**Crystals that contain tungsten and their calculated band gaps**

The band gaps given here for 8 crystals that contain tungsten were obtained by calculation, with rSCAN as the method and VASP as the code. The geometries entering the workflow had already been relaxed using r2SCAN+D3(BJ), not the method of the property calculations. The mean atomic mass is not a calculated result. It follows directly from the chemical formula.

```
crystal       structure  mean atomic mass (u)  band gap (eV)
WMoSe4             C2/m                 99.28          1.014
WMoSe4            P-3m1                 99.28          0.971
W2SeS3           P2_1/m                 90.47          1.053
TaW3S8             Pmm2                 82.41          0.000
W4TeSe3S4            Pm                102.34          0.831
Nb2W2TeSe2S5         Pm                 83.28          0.000
TaWSe4            P-3m1                113.45          0.000
WTeSe             P-3m1                130.14          0.752
```

The mean atomic mass gives little indication of the band gap here, since the two do not follow each other in any clear way.